# Calculated minimum direct gap, volume per atom and density for crystals of three elements

For 14 crystals of three elements, the table gives the minimum direct gap, volume per atom and density as calculated with PBE using GPAW 26.7.0. The mean atomic mass is derived from the formula alone.

```
crystal                    minimum direct gap (eV)  volume per atom (Å³)  mean atomic mass (u)  density (g/cm³)
GaCuTe2 (I-42d)                              0.203                28.220                    97             5.71
Al2BAs3 (P3m1)                               0.318                20.411                    48             3.93
GaHgSe2 (I-42m)                              0.683                25.780                   107             6.90
Zn3CdTe4 (P3m1)                              0.801                30.898                   102             5.50
Ag2HgI4 (I-4)                                1.233                40.276                   132             5.44
B3SbAs2 (Imm2)                               1.421                15.296                    51             5.50
KSnF3 (cubic perovskite)                     1.711                20.790                    43             3.43
LiMgP (P4/nmm)                               1.772                18.969                    21             1.82
Mg4Se3S (Pm-3m)                              1.898                20.107                    46             3.78
SiGe5N8 (R-3m)                               2.124                 9.976                    36             5.98
GeSnO3 (cubic perovskite)                    2.442                13.212                    48             6.02
Mg3HgF8 (Pmmm)                               3.139                13.096                    35             4.50
LaScO3 (P3m1)                                3.657                14.189                    46             5.43
Ca3MgF8 (Cmmm)                               6.528                13.066                    25             3.14
```

The minimum direct gap ranges from 0.203 eV for GaCuTe2 to 6.528 eV for Ca3MgF8. Crystals with a larger minimum direct gap tend to have a smaller volume per atom, though not in every case. Ag2HgI4 runs against this: its minimum direct gap is larger than that of Al2BAs3 (1.233 eV against 0.318 eV), yet its volume per atom is larger (40.276 Å³ against 20.411 Å³). The 3 crystals that contain fluorine have a mean minimum direct gap of 3.793 eV. The others average 1.505 eV.